## Crystals of two elements compared by net spin moments per atom

For 17 crystals of two elements, the net spin moments per atom below were calculated with r2SCAN in VASP. Geometries were relaxed with PBE in a preceding step. The mean atomic mass is not a calculated result but follows from the formula.

| crystal | structure | mean atomic mass (u) | net moment per atom (μB) |
|---|---|---|---|
| PrHg2 | P6/mmm | 180.7 | 0.9 |
| Ni2Ir | I4/mcm | 103.2 | 0.6 |
| DyGa2 | P6/mmm | 100.6 | 1.6 |
| Fe2W | P6_3/mmc | 98.5 | 1.6 |
| CrSb | zinc blende | 86.9 | 1.5 |
| CoRu | P4/mmm | 80.0 | 0.8 |
| PrZn5 | P6/mmm | 78.0 | 0.4 |
| Ce2Zn17 | R-3m | 73.2 | 0.1 |
| Gd2O3 | P-3m1 | 72.5 | 2.8 |
| Ti3Ag | Cu3Au type | 62.9 | 0.8 |
| FeCo3 | P-6m2 | 58.2 | 2.0 |
| FeNi3 | C2/m | 58.0 | 1.3 |
| Fe4Ni | I4/mmm | 56.4 | 2.3 |
| Co4N | Pm-3m | 49.9 | 1.4 |
| Fe4B3 | C2/c | 36.5 | 1.2 |
| Mg2Co | CdI2 type | 35.8 | 0.5 |
| Mg7V | Fm-3m | 27.6 | 0.4 |

The net spin moment per atom is largest for Gd2O3 (2.8 μB) and smallest for Ce2Zn17 (0.1 μB). Across these entries, net spin moment per atom and mean atomic mass vary without a clear connection.